### Maximum atomic spin moment, degree of spin polarisation near the Fermi level and formation energy of crystals of space group Pmm2

For 10 crystals of space group Pmm2, we collect here the maximum atomic spin moment, degree of spin polarisation near the Fermi level and formation energy as obtained from r2SCAN calculations carried out in VASP.

| crystal | max. spin moment of an atom (μB) | degree of spin polarisation (%) | formation energy (eV/atom) |
|---|---|---|---|
| InNi3Pd3Sn | 1.0 | 39 | 0.1155 |
| CoRu3 | 1.4 | 1 | 0.1278 |
| Co7Ni | 1.8 | 69 | -0.0146 |
| Co6NiPd | 1.9 | 66 | 0.0207 |
| Co6NiRh | 1.9 | 60 | -0.0001 |
| Co6NiPt | 1.9 | 64 | -0.0353 |
| Co6NiRu | 1.9 | 54 | 0.0587 |
| Zr2HfVN4 | 2.1 | 4 | -1.8114 |
| MgCoPI | 2.1 | 51 | -0.3560 |
| Cr2TlBiO6 | 2.2 | 100 | -1.6427 |

Crystals with a larger maximum atomic spin moment tend to have a lower formation energy. Among the departures from this tendency is Co6NiRu. Its maximum atomic spin moment of 1.9 μB exceeds the 1.8 μB of Co7Ni, whereas its formation energy (0.0587 eV/atom) is higher than the -0.0146 eV/atom found for Co7Ni. At one end of the range stands Cr2TlBiO6, with a maximum atomic spin moment of 2.2 μB, and at the other InNi3Pd3Sn, with 1.0 μB.